We calculated the electron affinity, minimum direct gap, ionisation energy and surface energy relative to the bulk and H2 of 10 films that contain germanium with PBEsol as implemented in GPAW, and the table that follows reports the values obtained.

```
crystal         crystal structure              film  electron affinity (eV)  minimum direct gap (eV)  ionisation energy (eV)  surface energy against bulk and H2 (J/m²)
GeSn(11-20)                  R-3m   6.5 Å, H-capped                    3.84                     1.01                    4.67                                        0.3
SiGe2(001)                   C2/c   9.7 Å, H-capped                    3.68                     0.88                    4.55                                        0.2
SiGe3(100)                  P-4m2  13.9 Å, H-capped                    3.58                     0.76                    4.33                                        0.3
SiGe5(100)                   Imm2   6.0 Å, H-capped                    3.28                     1.41                    4.60                                        0.3
Si2GeSn(11-20)                R3m   8.1 Å, H-capped                    3.53                     1.03                    4.56                                        0.2
Ge3Sn(001)                   C2/m   7.2 Å, H-capped                    3.86                     1.02                    4.85                                        0.6
SiGe(100)                    Pmma   3.9 Å, H-capped                    2.89                     2.10                    4.98                                        0.3
Si3Ge(010)                     Cc  10.0 Å, H-capped                    3.97                     0.15                    4.12                                        0.2
Si3GeSn2(100)               I-4m2   6.2 Å, H-capped                    3.62                     0.98                    4.60                                        0.3
Si2Ge3Sn(010)                Imm2  12.1 Å, H-capped                    3.62                     0.55                    4.17                                        0.3
```

Of all the crystals listed, SiGe(100) shows the largest minimum direct gap (2.10 eV) and Si3Ge(010) the smallest (0.15 eV). The minimum direct gap and the ionisation energy broadly rise together: crystals whose minimum direct gap is larger usually also have a higher ionisation energy. Not all crystals follow the trend, as SiGe5(100) and Ge3Sn(001) show. The minimum direct gap is larger for SiGe5(100) (1.41 eV versus 1.02 eV), but the ionisation energy of SiGe5(100), 4.60 eV, is lower than that of Ge3Sn(001), 4.85 eV.